The minimum direct gaps of 20 crystals that contain aluminium were calculated with revPBE, using GPAW, and are collected in the table. Before these calculations, all structures were relaxed with PBEsol. The mean atomic mass requires no calculation, since it is fixed by the chemical formula.

```json
[
  {"crystal": "AlInCu2Se4", "structure": "I-4", "mean atomic mass (u)": 73, "minimum direct gap (eV)": 0.4},
  {"crystal": "V2AlGaSe8", "structure": "C2", "mean atomic mass (u)": 69, "minimum direct gap (eV)": 0.2},
  {"crystal": "AlGa2As3", "structure": "Imm2", "mean atomic mass (u)": 65, "minimum direct gap (eV)": 1.1},
  {"crystal": "AlGaSbP", "structure": "R3m", "mean atomic mass (u)": 62, "minimum direct gap (eV)": 0.5},
  {"crystal": "AlInCu2S4", "structure": "I-4", "mean atomic mass (u)": 50, "minimum direct gap (eV)": 0.9},
  {"crystal": "TaNbAl2S8", "structure": "C2", "mean atomic mass (u)": 49, "minimum direct gap (eV)": 1.5},
  {"crystal": "AlGaIn2N4", "structure": "I-4", "mean atomic mass (u)": 48, "minimum direct gap (eV)": 1.0},
  {"crystal": "AlIn3Cu4O8", "structure": "P2/m", "mean atomic mass (u)": 47, "minimum direct gap (eV)": 0.7},
  {"crystal": "Mg2AlTlCl8", "structure": "Cmmm", "mean atomic mass (u)": 47, "minimum direct gap (eV)": 4.0},
  {"crystal": "TaAlO4", "structure": "P-4m2", "mean atomic mass (u)": 45, "minimum direct gap (eV)": 3.1},
  {"crystal": "TaAlO4", "structure": "P2/c", "mean atomic mass (u)": 45, "minimum direct gap (eV)": 4.0},
  {"crystal": "ZrAl2PbO6", "structure": "P4/mmm", "mean atomic mass (u)": 45, "minimum direct gap (eV)": 2.7},
  {"crystal": "InAlN2", "structure": "R-3m", "mean atomic mass (u)": 42, "minimum direct gap (eV)": 2.4},
  {"crystal": "AlInCu2O4", "structure": "P2/m", "mean atomic mass (u)": 42, "minimum direct gap (eV)": 1.2},
  {"crystal": "BaZrAl2O6", "structure": "P4/mmm", "mean atomic mass (u)": 38, "minimum direct gap (eV)": 2.2},
  {"crystal": "AlSbO4", "structure": "P-42_1m", "mean atomic mass (u)": 35, "minimum direct gap (eV)": 2.5},
  {"crystal": "AlInBN3", "structure": "Cm", "mean atomic mass (u)": 32, "minimum direct gap (eV)": 1.8},
  {"crystal": "YScAl2O6", "structure": "P4/mmm", "mean atomic mass (u)": 28, "minimum direct gap (eV)": 2.6},
  {"crystal": "ScAl2GaN4", "structure": "Pm", "mean atomic mass (u)": 28, "minimum direct gap (eV)": 3.5},
  {"crystal": "AlN", "structure": "wurtzite", "mean atomic mass (u)": 20, "minimum direct gap (eV)": 4.2}
]
```

With 4.2 eV, AlN shows the largest minimum direct gap of the crystals listed, whereas V2AlGaSe8 shows the smallest minimum direct gap, 0.2 eV. In most cases, the mean atomic mass is lower where the minimum direct gap is larger.

Comparing Mg2AlTlCl8 with AlInBN3 gives a counterexample. The minimum direct gap of Mg2AlTlCl8 (4.0 eV) exceeds that of AlInBN3 (1.8 eV), while the mean atomic mass of Mg2AlTlCl8 (47 u) is higher than that of AlInBN3 (32 u). TaAlO4 (P2/c) and AlSbO4 do not follow the tendency either. The minimum direct gap of TaAlO4 (P2/c) (4.0 eV) is larger than that of AlSbO4 (2.5 eV), and the mean atomic mass of TaAlO4 (P2/c) (45 u) is nevertheless higher than that of AlSbO4 (35 u). For the 4 crystals that contain copper, the minimum direct gap averages 0.8 eV. The other crystals average 2.3 eV.

Whether each of these crystals can actually be made is not shown by such calculations. Some are known only on paper.